The Fermi velocity and volume per atom reported here for 7 crystals that contain antimony are calculated values. They were obtained with CP2K 2026.2, using PBE+D3.

```
crystal  structure  mean Fermi velocity (×10⁵ m/s)  volume per atom (Å³)
AlGaSbN       Pmm2                             7.6                 18.65
AlBSbP        Pmm2                             6.0                 19.06
AlGaSbN        R3m                             5.3                 19.29
AuSbS2        C2/m                             8.4                 21.38
AgSb       WC type                            11.6                 23.09
CdHgSbF      P-6m2                             6.0                 27.39
SbTe3          R3m                             7.5                 31.79
```

The highest Fermi velocity in the table is found for AgSb, at 11.6 ×10⁵ m/s, and the lowest for AlGaSbN (R3m), at 5.3 ×10⁵ m/s. A systematic dependence of the volume per atom on the Fermi velocity cannot be identified from these data. A similar Fermi velocity does not imply a similar volume per atom, as the comparison of AlGaSbN (Pmm2) (7.6 ×10⁵ m/s, 18.65 Å³) with SbTe3 (7.5 ×10⁵ m/s, 31.79 Å³) shows.